# A table of maximum atomic spin moment and maximum gap near the Fermi level for point defects in crystals that contain scandium

All the values in the table below come from calculations, not measurements: mBJ in VASP was used to work out the maximum atomic spin moment and maximum gap near the Fermi level of 14 point defects in crystals that contain scandium. The crystal structures used here had already been relaxed with PBEsol, which is a different method.

<table>
<tr><th>crystal</th><th>crystal structure</th><th>defect</th><th>max. spin moment of an atom (μB)</th><th>max. gap near the Fermi level (eV)</th></tr>
<tr><td>ScGa2InO6</td><td>R3</td><td>25% Zn</td><td>0.15</td><td>4.3</td></tr>
<tr><td>ScInN2</td><td>R-3m</td><td>C-doped, cell of 28 atoms</td><td>0.32</td><td>1.7</td></tr>
<tr><td>YScInN3</td><td>Imm2</td><td>Ba-doped, cell of 30 atoms</td><td>0.21</td><td>1.7</td></tr>
<tr><td>Sc2AlGaO6</td><td>R3</td><td>Pb-doped, cell of 40 atoms</td><td>0.29</td><td>2.5</td></tr>
<tr><td>ScIn3N4</td><td>Pm-3m</td><td>Hg-doped, cell of 32 atoms</td><td>0.13</td><td>0.6</td></tr>
<tr><td>NaScO2</td><td>R-3m</td><td>Cd-doped, +4.5% biaxial strain in the (0001) plane, cell of 28 atoms</td><td>0.35</td><td>3.7</td></tr>
<tr><td>YScAlN3</td><td>P3m1</td><td>Zn-doped, cell of 24 atoms</td><td>0.13</td><td>1.3</td></tr>
<tr><td>ScAlBi2O6</td><td>R-3</td><td>Pb-doped, cell of 40 atoms</td><td>0.21</td><td>2.6</td></tr>
<tr><td>Y2ScAlN4</td><td>P-42m</td><td>Sc vacancy, cell of 31 atoms</td><td>0.48</td><td>0.9</td></tr>
<tr><td>ScAlN2</td><td>Cm</td><td>Cd-doped, +1.5% biaxial strain in the (10-10) plane, cell of 36 atoms</td><td>0.29</td><td>3.0</td></tr>
<tr><td>YSc2Al3N6</td><td>C2</td><td>N interstitial, cell of 37 atoms</td><td>0.25</td><td>1.1</td></tr>
<tr><td>Sc2GaN3</td><td>Immm</td><td>C-doped, cell of 30 atoms</td><td>0.32</td><td>1.3</td></tr>
<tr><td>ScAl2GaN4</td><td>Pm</td><td>Cd-doped, cell of 32 atoms</td><td>0.37</td><td>3.2</td></tr>
<tr><td>ScIn3O6</td><td>R3</td><td>16.7% Cd</td><td>0.23</td><td>3.4</td></tr>
</table>

If you compare the maximum atomic spin moment with the maximum gap near the Fermi level, you will not find any clear pattern here.